This entry covers 15 crystals that contain iron. Their net spin moments per atom come from PBE calculations run in CP2K. All calculations start from structures that had already been relaxed with LDA. The column for the mean atomic mass is taken from the formula rather than from the calculations.

| crystal | structure | net moment per atom (μB) | mean atomic mass (u) |
|---|---|---|---|
| Fe2SiO4 | I-42m | 1.143 | 29.11 |
| CrAl2Fe | P4/mmm | 0.000 | 40.45 |
| Sr3Fe2O6 | I4/mmm | 0.728 | 42.78 |
| MnAlFe2 | Heusler | 0.000 | 48.40 |
| Fe2SnPbO6 | P4/mmm | 0.635 | 53.36 |
| LuFe2B2C | I4/mmm | 0.515 | 53.38 |
| Ba3Fe2O6 | I4/mmm | 0.787 | 56.33 |
| FeCoNi2 | Cm | 1.377 | 58.04 |
| Fe2CoCu | Pmmm | 1.584 | 58.54 |
| ScGa6Fe6 | Immm | 0.808 | 61.41 |
| YGa6Fe6 | Immm | 0.816 | 64.79 |
| ZrGa6Fe6 | Immm | 0.811 | 64.97 |
| AlFe2Re | Heusler | 0.436 | 81.22 |
| MnFeNiPt | P4mm | 0.000 | 91.14 |
| Ta2MnFe | P4/mmm | 0.190 | 118.17 |

Knowing the mean atomic mass of a crystal in this table tells you little about its net spin moment per atom. On average, the net spin moment per atom comes to 0.063 μB for the 3 crystals that contain manganese and to 0.803 μB for the remaining ones.